Below are 10 films that contain mercury. We calculated their band gap, mean nearest-neighbour distance and ionisation energy with r2SCAN, using VASP 6.6.1.

| crystal | crystal structure | film | band gap (eV) | mean nearest-neighbour distance (Å) | ionisation energy (eV) |
|---|---|---|---|---|---|
| Hg2TeSe(11-20) | R3m | 6.9 Å | 0.909 | 2.68 | 5.3 |
| HgTe(110) | – | 7 Å, Te at the surface | 0.964 | 2.81 | 5.2 |
| MgHg2Te2S(11-20) | P3m1 | 8.9 Å | 1.411 | 2.60 | 5.6 |
| ZnCdHgTe3(010) | Imm2 | 6.7 Å | 1.499 | 2.71 | 5.3 |
| Zn5HgTe6(010) | Cm | 19.5 Å | 1.545 | 2.64 | 5.3 |
| ZnHgTeSe(11-20) | P3m1 | 6.5 Å | 1.655 | 2.51 | 5.7 |
| HgPbS2(11-20) | R3m | 8.2 Å | 1.661 | 2.55 | 5.4 |
| ZnBeHgTe3(010) | Cm | 8.5 Å | 1.940 | 2.51 | 5.4 |
| Zn2HgTe3(11-20) | P3m1 | 4.4 Å | 2.134 | 2.61 | 5.5 |
| Mg3HgSe2S2(11-20) | P3m1 | 10.4 Å | 2.145 | 2.47 | 6.1 |

Compare the mean nearest-neighbour distance and band gap columns. Mostly, where the mean nearest-neighbour distance is larger, the band gap is smaller. Take Zn2HgTe3(11-20) and ZnHgTeSe(11-20). The mean nearest-neighbour distance of Zn2HgTe3(11-20) is larger (2.61 Å vs. 2.51 Å), but its band gap is larger (2.134 eV vs. 1.655 eV). This goes against the trend. For MgHg2Te2S(11-20) and Zn2HgTe3(11-20), the mean nearest-neighbour distance is close: 2.60 Å versus 2.61 Å. The band gap is not close: 1.411 eV versus 2.134 eV. Hg2TeSe(11-20) has the smallest band gap of all entries. Mg3HgSe2S2(11-20) has the largest band gap.